# Calculated outward shift of the neighbours and maximum shift of a host atom of point defects in crystals that contain boron

The calculations used PET-OMat-S as implemented in UPET. They were carried out for 7 point defects in crystals that contain boron. The table gives the resulting outward shift of the neighbours and maximum shift of a host atom.

```
crystal   crystal structure                                             defect  mean outward shift of neighbours (Å)  max. shift of a host atom (Å)
CrBO3                  R-3c                       Cr vacancy, cell of 39 atoms                                 0.198                           0.24
BN                 wurtzite                        B vacancy, cell of 47 atoms                                 0.145                           0.15
AlBN2                   R3m                 Al-on-B antisite, cell of 28 atoms                                 0.212                           0.21
Al2GaBN4               Fmm2                 B-on-Ga antisite, cell of 32 atoms                                -0.279                           0.46
B2PN                   P3m1    P-on-B antisite (3-fold site), cell of 36 atoms                                 0.356                           0.36
B3SbAs2                P3m1  Sb-on-As antisite (site 1 of 2), cell of 24 atoms                                 0.108                           0.15
W3MoB8                 P3m1                       Mo vacancy, cell of 47 atoms                                -0.039                           0.08
```

The outward shift of the neighbours and the maximum shift of a host atom show no clear relation in this table. The B-on-Ga antisite in Al2GaBN4 has the largest maximum shift of a host atom of the table, 0.46 Å. The Mo vacancy in W3MoB8 has the smallest, 0.08 Å.